**Calculated maximum atomic spin moment and gap between filled and empty levels of point defects in crystals that contain lanthanum**

The table lists the calculated maximum atomic spin moment and gap between filled and empty levels of 6 point defects in crystals that contain lanthanum, obtained with r2SCAN in the unnamed code.

| crystal | crystal structure | defect | max. spin moment of an atom (μB) | gap between filled and empty levels (eV) |
|---|---|---|---|---|
| La2O3 | P-3m1 | V-doped, cell of 45 atoms | 1.44 | 1.455 |
| LaNbO4 | I4_1/a | 25% Ce | 0.94 | 0.986 |
| LaAlO3 | R-3c | Ta-doped, cell of 40 atoms | 0.90 | 0.831 |
| La2ScInO6 | P2_1/c | Pb-doped, cell of 40 atoms | 0.16 | 0.231 |
| LaBr3 | P6_3/m | La vacancy, cell of 23 atoms | 0.30 | 0.000 |
| La3NbO7 | Cmcm | Nb vacancy, cell of 43 atoms | 0.86 | 0.000 |

Maximum atomic spin moment and gap between filled and empty levels tend to rise together, a larger maximum atomic spin moment mostly going with a larger gap between filled and empty levels. Although the maximum atomic spin moment of the Nb vacancy in La3NbO7 is larger than that of Pb-doped La2ScInO6 (0.86 μB against 0.16 μB), its gap between filled and empty levels is smaller (0.000 eV against 0.231 eV).